## Results for crystals that contain zinc: mean nearest-neighbour distance and density

We calculate mean nearest-neighbour distance and density for 10 crystals that contain zinc with Stillinger-Weber, using LAMMPS, and list them below. The mean atomic mass is not a calculated result. It follows from the formula.

```
crystal,mean atomic mass (u),mean nearest-neighbour distance (Å),density (g/cm³)
ZnCd2HgTe4 (P3m1),125.1,2.734,6.42
Zn2Cd3HgTe6 (P1),119.5,2.701,6.21
Zn3Hg2Se5 (Imm2),99.2,2.494,6.65
Zn12Te10SeS (P1),90.5,2.547,5.55
Zn3Te2Se (P3m1),88.4,2.551,5.55
Zn2Cd3Se5 (R3m),86.3,2.522,5.60
Zn3Cd5Se4S4 (Cm),75.1,2.479,5.15
ZnCd2SeS2 (Cm),72.2,2.443,4.99
Zn10Te3SeS6 (P1),65.4,2.414,4.76
Zn2CdS3 (P6_3mc),56.6,2.364,4.40
```

Sorting by mean atomic mass roughly sorts by density too: the higher the mean atomic mass, the higher the density, on the whole. Exceptions exist, among them Zn12Te10SeS and Zn2Cd3Se5. The mean atomic mass of Zn12Te10SeS is higher (90.5 u versus 86.3 u), while its density is lower (5.55 g/cm³ versus 5.60 g/cm³). Of the crystals listed, 3 contain mercury. Their mean density is 6.43 g/cm³, that of the others 5.14 g/cm³. Of all entries, Zn2CdS3 shows the lowest density, 4.40 g/cm³, and Zn3Hg2Se5 the highest density, 6.65 g/cm³.